Comparing lattice parameters a across crystals of the CsCl type

Here we have calculated the lattice parameters a for 10 crystals of the CsCl type, using r2SCAN as the method and VASP 6.6.1 as the program, and collected the results in a table. The mean atomic mass in the table is not a result of the calculations. It follows directly from the chemical formula.

```
crystal  mean atomic mass (u)   a (Å)
NiO                        37  2.5861
SnSe                       99  3.6691
LaAg                      123  3.8128
AlCo                       43  2.8240
TbTl                      182  3.7959
AlRh                       65  2.9775
LiW                        95  2.9843
MoSe                       87  3.2733
TiNi                       53  2.9906
HfMo                      137  3.3073
```

Reading down the column, we find that the lattice parameter a is largest for LaAg, at 3.8128 Å, and smallest for NiO, at 2.5861 Å. As a rule of thumb for this table, a higher mean atomic mass mostly comes with a larger lattice parameter a, even if not every pair of crystals follows it. Not every pair follows the trend, however. TbTl has a higher mean atomic mass than LaAg, with 182 u compared with 123 u, but its lattice parameter a of 3.7959 Å is smaller than the 3.8128 Å of LaAg.